Exercise: effective electron mass, lattice parameter a, minimum optical phonon frequency and maximum zone-centre phonon frequency without LO shift for a set of crystals of space group P-4m2 that contain nitrogen

Consider the following 7 crystals of space group P-4m2 that contain nitrogen. Their effective electron mass, lattice parameter a, minimum optical phonon frequency and maximum zone-centre phonon frequency without LO shift were calculated using VASP 6.6.1 at the r2SCAN level, and the results are given in the table.

| crystal | electron mass (mₑ) | a (Å) | min. optical phonon at Γ (cm⁻¹) | max. phonon at Γ, no LO shift (cm⁻¹) |
|---|---|---|---|---|
| ScIn5N6 | 0.089 | 3.532 | 66.74 | 629.03 |
| GaAlN2 | 0.264 | 3.141 | 258.72 | 708.71 |
| ScGa5N6 | 0.212 | 3.230 | 105.67 | 740.59 |
| ScAl2Ga3N6 | 0.294 | 3.199 | 103.30 | 795.85 |
| GaAl3N4 | 0.376 | 3.115 | 201.31 | 838.95 |
| ScAl5N6 | 0.567 | 3.143 | 127.78 | 855.94 |
| B2PN | 0.307 | 2.902 | 427.78 | 921.28 |

No crystal in the table exceeds the effective electron mass of ScAl5N6, which is 0.567 mₑ, and none falls below that of ScIn5N6, which is 0.089 mₑ. Crystals with a larger effective electron mass tend, on the whole, to have a higher maximum zone-centre phonon frequency without LO shift as well. This does not hold for every pair. Although the effective electron mass of GaAlN2 (0.264 mₑ) is larger than that of ScGa5N6 (0.212 mₑ), the maximum zone-centre phonon frequency without LO shift of GaAlN2 is lower: 708.71 cm⁻¹ against 740.59 cm⁻¹. Splitting the table, the mean effective electron mass is 0.375 mₑ for the 4 crystals that contain aluminium and 0.203 mₑ for the remaining ones.